Computed volume per atom and density of states near the Fermi level of elemental crystals

The table lists 12 elemental crystals. For each, it gives the volume per atom and density of states near the Fermi level. The values were calculated with PBE in GPAW 26.7.0.

<table>
<tr><th>crystal</th><th>structure</th><th>volume per atom (Å³)</th><th>DOS within 0.2 eV of the Fermi level (states/eV per atom)</th></tr>
<tr><td>Ti</td><td>I4/mmm</td><td>17.16</td><td>2.03</td></tr>
<tr><td>Mn</td><td>bcc</td><td>10.99</td><td>2.03</td></tr>
<tr><td>Rh</td><td>P6_3/mmc</td><td>14.17</td><td>1.59</td></tr>
<tr><td>Nb</td><td>fcc</td><td>18.68</td><td>1.53</td></tr>
<tr><td>K</td><td>P6_3/mmc</td><td>72.09</td><td>0.80</td></tr>
<tr><td>Al</td><td>Ia-3d</td><td>23.64</td><td>0.75</td></tr>
<tr><td>Pb</td><td>bcc</td><td>31.77</td><td>0.61</td></tr>
<tr><td>Al</td><td>bcc</td><td>16.97</td><td>0.43</td></tr>
<tr><td>Ga</td><td>fcc</td><td>18.93</td><td>0.42</td></tr>
<tr><td>Cu</td><td>bcc</td><td>12.12</td><td>0.32</td></tr>
<tr><td>W</td><td>Pm-3n</td><td>16.36</td><td>0.30</td></tr>
<tr><td>Ge</td><td>diamond</td><td>23.97</td><td>0.03</td></tr>
</table>

Knowing the density of states near the Fermi level did not help to predict the volume per atom here. The two were not clearly related. K had the largest volume per atom in the table, 72.09 Å³. Mn had the smallest, 10.99 Å³.

The volumes came from PBE, which usually gives them slightly too large. The densities are slightly too low as a result.